The following table gives the defect formation energy, maximum shift of a host atom and outward shift of the neighbours of 11 point defects in crystals that contain germanium. Every value in it was calculated with PET-OMat-S in UPET.

| crystal | crystal structure | defect | defect formation energy (eV) | max. shift of a host atom (Å) | mean outward shift of neighbours (Å) |
|---|---|---|---|---|---|
| SiGe | P2_1/m | Si-on-Ge antisite (next to 1 Ge and 3 Si), +2% biaxial strain in the (001) plane, cell of 64 atoms | 0.0 | 0.045 | −0.04 |
| Ge3Sn | P3m1 | Sn-on-Ge antisite (site 5 of 6), cell of 32 atoms | 0.2 | 0.122 | 0.11 |
| Si2GeN4 | R3m | N vacancy (site 3 of 4), cell of 27 atoms | 3.5 | 0.132 | 0.03 |
| NiPdSiGe | Pm | Ni vacancy (site 2 of 2), cell of 31 atoms | 1.3 | 0.172 | −0.05 |
| Si3Ge4Sn | P-4m2 | Si vacancy (site 2 of 2), cell of 31 atoms | 2.4 | 0.203 | −0.19 |
| Ge | P6_3/mmc | Ge vacancy, cell of 35 atoms | 2.5 | 0.308 | −0.30 |
| Si4Ge3C | P-43m | C-on-Si antisite, cell of 64 atoms | 2.3 | 0.380 | −0.38 |
| Si5Ge3Sn4 | Cm | Si vacancy (site 1 of 5), cell of 35 atoms | 1.4 | 0.505 | −0.36 |
| Mg2SiGeO6 | Cm | Mg vacancy (4-fold site), cell of 29 atoms | 5.9 | 0.731 | −0.19 |
| Si6Ge5Sn | P3m1 | Si vacancy (site 2 of 6), cell of 35 atoms | 0.2 | 1.972 | −0.54 |
| Si3Ge7 | Imm2 | Ge vacancy (site 2 of 4), cell of 29 atoms | 2.5 | 2.098 | −0.59 |

On the whole, crystals with a larger outward shift of the neighbours have a smaller maximum shift of a host atom, though the rule is not strict. Compare the Mg vacancy in Mg2SiGeO6 and the C-on-Si antisite in Si4Ge3C. The outward shift of the neighbours is −0.19 Å for the Mg vacancy in Mg2SiGeO6 and −0.38 Å for the C-on-Si antisite in Si4Ge3C, the maximum shift of a host atom 0.731 Å and 0.380 Å. Here the crystal with the larger outward shift of the neighbours has the larger maximum shift of a host atom, contrary to the trend.

For the defect energies, atoms are exchanged with the pure elements, and the defects are neutral.